**Films that contain tungsten compared by mean nearest-neighbour distance and surface energy**

Here we look at 12 films that contain tungsten. For each one, the mean nearest-neighbour distance and surface energy were computed with PET-OMAD-S, using UPET, and the results are collected in the table.

\begin{tabular}{lrrrr}
\hline
crystal & crystal structure & film & mean nearest-neighbour distance (Å) & surface energy (J/m²) \\
\hline
WSn2(0001) & P6\_222 & 12.5 Å & 2.78 & 0.8 \\
WMo2(11-20) & P-3m1 & 11.2 Å & 2.66 & 3.2 \\
TaW2(100) & Fmmm & 6.4 Å & 2.64 & 3.9 \\
VW3Si6Ge2(100) & C2/m & 11.8 Å & 2.55 & 2.2 \\
TiWSi4(010) & Amm2 & 6.7 Å & 2.52 & 2.1 \\
WSi2(100) & I4/mmm & 4.8 Å & 2.45 & 2.8 \\
WP2(010) & Cmc2\_1 & 22.4 Å & 2.27 & 1.5 \\
CoWP(001) & Pnma & 13.5 Å & 2.24 & 2.6 \\
ZrWC2(11-20) & P-6m2 & 6.1 Å & 2.10 & 2.7 \\
Ta2WCN2(010) & Amm2 & 13.8 Å & 2.02 & 3.3 \\
VWC(100) & Pmn2\_1 & 7.4 Å & 2.00 & 3.6 \\
WO3(100) & P4/ncc & 8.0 Å & 1.78 & 0.9 \\
\hline
\end{tabular}

Knowing the mean nearest-neighbour distance of a crystal in this table tells you little about its surface energy. Group the crystals by whether they contain carbon. The 3 that do have a mean surface energy of 3.2 J/m², the others one of 2.2 J/m². Scanning the surface energy column, you will find the largest value for TaW2(100), at 3.9 J/m², and the smallest for WSn2(0001), at 0.8 J/m².